For 8 crystals of space group Pm-3m, I calculated the density, minimum optical phonon frequency, volume per atom and maximum zone-centre phonon frequency without LO shift with BLYP in SIESTA 5.4.2. The results are in the table below.

| crystal | density (g/cm³) | min. optical phonon at Γ (cm⁻¹) | volume per atom (Å³) | max. phonon at Γ, no LO shift (cm⁻¹) |
|---|---|---|---|---|
| ZnNi3N | 7.7 | 125.6 | 11.073 | 575.05 |
| Mg3ZnN | 3.1 | 148.0 | 16.142 | 486.40 |
| ZnCd3N | 6.9 | -27.8 | 20.196 | 355.03 |
| Sc3SnB | 4.2 | 111.4 | 20.892 | 442.15 |
| Sc3InB | 4.1 | 108.7 | 21.306 | 419.75 |
| Sc3PbB | 5.5 | 101.1 | 21.316 | 440.55 |
| Sr3MgO | 3.3 | 86.6 | 30.718 | 188.20 |
| Ba3MgO | 4.1 | 54.6 | 36.597 | 138.40 |

The highest minimum optical phonon frequency belongs to Mg3ZnN (148.0 cm⁻¹), and the lowest minimum optical phonon frequency to ZnCd3N (-27.8 cm⁻¹). Crystals with a higher minimum optical phonon frequency tend, on the whole, to have a higher maximum zone-centre phonon frequency without LO shift as well. An exception can be seen in Mg3ZnN, whose minimum optical phonon frequency (148.0 cm⁻¹) is higher than that of ZnNi3N (125.6 cm⁻¹), while its maximum zone-centre phonon frequency without LO shift (486.40 cm⁻¹) is lower than that of ZnNi3N (575.05 cm⁻¹). I should point out that a negative phonon frequency in the table stands for an imaginary one, and that its presence shows the structure is not stable in the form considered.